## Crystals with the antifluorite structure: Poisson's ratio and lattice parameter a

Below are the Poisson's ratio and lattice parameter a of 9 crystals with the antifluorite structure. The calculations used CHGNet 0.3.0 as implemented in the chgnet package.

```
crystal	Poisson's ratio	a (Å)
Al2Au	0.477	6.0556
Ga2Au	0.473	6.2100
Mg2Si	0.434	6.3624
Mg2Pd	0.391	6.3472
Mg2Cu	0.368	6.2381
Rb2S	0.353	7.8178
Mg2Ni	0.350	6.1297
Rb2Te	0.348	8.6044
Rb2Se	0.323	8.1043
```

The Poisson's ratio is highest for Al2Au, at 0.477, and lowest for Rb2Se, at 0.323. Compared pair by pair, the crystal whose lattice parameter a is larger usually has the lower Poisson's ratio. The tendency does not hold for Mg2Si and Mg2Ni. Although Mg2Si has a larger lattice parameter a (6.3624 Å against 6.1297 Å), its Poisson's ratio of 0.434 is higher than the 0.350 of Mg2Ni. The 3 crystals that contain rubidium have a mean Poisson's ratio of 0.341, the others a mean of 0.415. Ga2Au and Mg2Ni share almost the same lattice parameter a (6.2100 Å and 6.1297 Å). The Poisson's ratio still differs clearly, 0.473 for Ga2Au against 0.350 for Mg2Ni.